For 9 crystals that contain tantalum the density and formation energy were computed with LDA, using GPAW, and the results are listed below.

| crystal | structure | density (g/cm³) | formation energy (eV/atom) |
|---|---|---|---|
| TaSi | zinc blende | 7.6 | 1.1389 |
| TaSi | CsCl type | 11.6 | -0.1412 |
| TaWMo2 | Heusler | 14.9 | -0.1416 |
| TaNbCo6 | Fm-3m | 11.6 | -0.3071 |
| TaSi | Amm2 | 11.3 | -0.3363 |
| TaSiGe | Cm | 10.5 | -0.3672 |
| TaWMoAs2P | Cm | 11.5 | -0.4349 |
| Ta2NbVC4 | Pmm2 | 11.2 | -0.6067 |
| TaPt | Pmma | 20.0 | -0.6473 |

Looking at the formation energy, the range runs from -0.6473 eV/atom for TaPt up to 1.1389 eV/atom for TaSi (zinc blende). The density does not say much about the formation energy here. The two do not follow any clear pattern.

One thing to be aware of is that LDA tends to underestimate volumes slightly, and so to overestimate densities slightly.